This table lists 13 crystals of three elements with their formation energy, elastic constant C44 and volume per atom. All values were calculated with PET-OMat-S in UPET 0.3.1.

```
crystal	formation energy (eV/atom)	C44 (GPa)	volume per atom (Å³)
AlRh2Ir (P4/mmm)	-0.4168	140.0	14.0
TaW5Mo2 (I4/mmm)	-0.0483	102.9	16.3
NiCu2Ru (P4/mmm)	0.2880	96.5	12.2
TaSiSn (P3_212)	-0.0243	80.8	17.9
Pt6Si2Ge (P-6)	-0.5405	63.3	15.2
FeCuSi4 (R-3m)	-0.1188	52.4	13.6
WSnS4 (P-4m2)	-0.4749	32.1	21.3
CoAg2Pb (Heusler)	0.4764	16.8	19.1
Mg2AuGe (F-43m)	-0.1330	14.2	18.9
NaSrP (P4/nmm)	-0.6420	5.2	33.3
ZnPtP2 (R3m)	-0.1559	4.9	19.7
Na3CuI4 (R-3m)	-1.0040	1.3	31.4
SiSnP2 (P3m1)	-0.0337	0.2	28.1
```

Of all entries, AlRh2Ir has the highest elastic constant C44 (140.0 GPa) and SiSnP2 the lowest (0.2 GPa). Across the table, a lower elastic constant C44 is mostly found in crystals whose volume per atom is larger. One exception is TaW5Mo2: its volume per atom is larger than that of FeCuSi4 (16.3 Å³ against 13.6 Å³), yet its elastic constant C44 is higher, at 102.9 GPa against 52.4 GPa. Likewise, AlRh2Ir has a larger volume per atom than NiCu2Ru (14.0 Å³ and 12.2 Å³, respectively), while its elastic constant C44 is higher than that of NiCu2Ru (140.0 GPa against 96.5 GPa). Averaged over the 3 crystals that contain phosphorus, the elastic constant C44 is 3.4 GPa, against 60.0 GPa for the rest.